Below are 9 crystals of space group P-62m. The formation energy, net spin moment per atom outside the frozen 4f shells and volume per atom shown for them are PBE results from VASP. The mean atomic mass is given by the composition. The calculations do not produce it. Keep in mind that PBE tends to overestimate volumes a little. That makes the densities slightly too low. We should keep in mind that not all of these crystals may be makeable. Calculations of this kind cannot show that. Some exist only on paper.

| crystal | formation energy (eV/atom) | net moment per atom, without frozen 4f (μB) | mean atomic mass (u) | volume per atom (Å³) |
|---|---|---|---|---|
| Tm3Mn9Si2Sn3 | −0.132 | 1.22 | 83.1 | 16.60 |
| Nd3Mn9Si2Sb3 | −0.076 | 1.21 | 79.3 | 17.60 |
| ErCrPb | 0.061 | 1.20 | 142.2 | 23.26 |
| TbCd4Co | −0.082 | 0.15 | 111.3 | 21.07 |
| TbV3Ga2 | −0.100 | 0.05 | 75.2 | 17.62 |
| TbHo2Co9Sn6 | −0.213 | 0.05 | 96.2 | 17.25 |
| NdGa2Ni3 | −0.520 | 0.00 | 76.6 | 15.67 |
| Tb3Ga3CoPt2 | −0.885 | 0.00 | 126.1 | 19.33 |
| HoGa2Ni3 | −0.560 | 0.00 | 80.1 | 14.99 |

Look at the 4 crystals that contain gallium. On average their net spin moment per atom outside the frozen 4f shells is 0.01 μB. For the rest it is 0.77 μB. Now compare the formation energy with the net spin moment per atom outside the frozen 4f shells. Crystals whose formation energy is higher mostly have a larger net spin moment per atom outside the frozen 4f shells too. This is a tendency, not a strict rule. Compare ErCrPb with Tm3Mn9Si2Sn3. The formation energy is 0.061 eV/atom for ErCrPb and −0.132 eV/atom for Tm3Mn9Si2Sn3. The net spin moment per atom outside the frozen 4f shells is 1.20 μB for ErCrPb and 1.22 μB for Tm3Mn9Si2Sn3. So here the trend breaks, since the net spin moment per atom outside the frozen 4f shells of ErCrPb is smaller.